Calculated values of the lattice parameter a, elastic constant C12 and Fermi velocity for 10 crystals with the bcc structure are summarized below. The calculations used PBEsol as implemented in VASP.

```
crystal  a (Å)  C12 (GPa)  mean Fermi velocity (×10⁵ m/s)
Cu        2.83     167.56                            10.9
V         2.96     151.59                             4.1
Ti        3.21     120.21                             3.1
Ag        3.22     119.37                            13.8
Au        3.24     178.15                            14.1
Zr        3.52      95.31                             4.2
Sc        3.63      57.01                             2.3
Sn        3.74      59.72                            14.9
Rb        5.56       2.87                             7.3
Cs        6.01       1.96                             5.4
```

The data give no clear sign that the elastic constant C12 depends on the Fermi velocity.